# Calculated mean nearest-neighbour distance and density of states near the Fermi level of sheets that contain oxygen

The table lists 10 sheets that contain oxygen with their mean nearest-neighbour distance and density of states near the Fermi level. All values come from LDA calculations run in VASP 6.6.1.

| crystal | form | mean nearest-neighbour distance (Å) | DOS within 0.2 eV of the Fermi level (states/eV per atom) |
|---|---|---|---|
| Bi3O4 | single layer | 2.34 | 0.167 |
| Pt2TeO | single layer | 2.34 | 0.811 |
| NbSeO | single layer | 2.24 | 1.181 |
| TiClO | single layer | 2.11 | 0.471 |
| NbO2 | 2 layers | 2.05 | 0.723 |
| NiClO | single layer | 1.99 | 0.741 |
| RuO2 | single layer | 1.97 | 0.974 |
| NbVO4 | single layer | 1.93 | 0.606 |
| CuO | single layer | 1.91 | 0.648 |
| ReMoO6 | single layer | 1.79 | 0.190 |

NbSeO has the highest density of states near the Fermi level here, 1.181 states/eV per atom. Bi3O4 has the lowest, 0.167 states/eV per atom. Does the mean nearest-neighbour distance follow the density of states near the Fermi level? In this table, not in any clear way.